**Worked example: Fermi velocity and density of states near the Fermi level of elemental crystals**

The table below lists the Fermi velocity and density of states near the Fermi level of 13 elemental crystals, all calculated with revPBE in PySCF. The structures were not relaxed with the same method: that step was done earlier with PBEsol.

| crystal | mean Fermi velocity (×10⁵ m/s) | DOS within 0.2 eV of the Fermi level (states/eV per atom) |
|---|---|---|
| Al (fcc) | 15.11 | 0.4 |
| Ti (P6/mmm) | 2.33 | 0.9 |
| Pd (fcc) | 2.92 | 2.1 |
| Ag (R-3m) | 13.16 | 0.3 |
| Cu (hcp) | 10.32 | 0.3 |
| Y (fcc) | 3.75 | 1.5 |
| Li (hcp) | 8.35 | 0.5 |
| Sn (I4_1/amd) | 13.15 | 0.5 |
| Sn (Pm-3m) | 13.63 | 0.5 |
| W (P6/mmm) | 3.77 | 1.3 |
| Ag (P6_3/mmc) | 13.81 | 0.3 |
| Hf (P6/mmm) | 3.65 | 0.7 |
| Tb (hcp) | 2.81 | 1.0 |

Crystals with a higher Fermi velocity mostly have a lower density of states near the Fermi level. Not every pair follows this. Although Y has a higher Fermi velocity than Ti (3.75 ×10⁵ m/s against 2.33 ×10⁵ m/s), its density of states near the Fermi level is higher (1.5 states/eV per atom against 0.9 states/eV per atom).